The following table reports the maximum atomic spin moment, maximum shift of a host atom and maximum gap near the Fermi level of 8 point defects in crystals that contain oxygen. All values were computed at the PBEsol level with Quantum ESPRESSO.

\begin{tabular}{lrrrrr}
\hline
crystal & crystal structure & defect & max. spin moment of an atom (μB) & max. shift of a host atom (Å) & max. gap near the Fermi level (eV) \\
\hline
SnO2 & rutile & Sn vacancy, cell of 23 atoms & 0.611 & 0.097 & 1.1 \\
Ga4GeO8 & C2/m & Ga vacancy (6-fold site), cell of 25 atoms & 0.541 & 0.304 & 2.2 \\
Ba2ZrTiO6 & Fm-3m & Ba vacancy, cell of 29 atoms & 0.131 & 0.075 & 2.3 \\
BaZrO3 & cubic perovskite & Ba vacancy, cell of 34 atoms & 0.120 & 0.149 & 3.3 \\
Al3InO6 & R3 & Al vacancy (site 1 of 3), cell of 39 atoms & 0.334 & 0.417 & 3.4 \\
Zn2Al3GaO8 & R-3m & Zn vacancy, cell of 27 atoms & 0.397 & 0.106 & 3.4 \\
Si2GeO6 & C2 & Ge vacancy, cell of 35 atoms & 0.699 & 0.323 & 3.5 \\
BeSO4 & I-4 & F interstitial, cell of 31 atoms & 0.160 & 0.985 & 6.6 \\
\hline
\end{tabular}

In general, a larger maximum shift of a host atom is accompanied by a larger maximum gap near the Fermi level. An exception is the Ga vacancy in Ga4GeO8: its maximum shift of a host atom (0.304 Å) is larger than that of the Zn vacancy in Zn2Al3GaO8 (0.106 Å), yet its maximum gap near the Fermi level (2.2 eV) is smaller than that of the Zn vacancy in Zn2Al3GaO8 (3.4 eV). The largest maximum gap near the Fermi level in the table is that of the F interstitial in BeSO4, at 6.6 eV, whereas the Sn vacancy in SnO2, at 1.1 eV, has the smallest.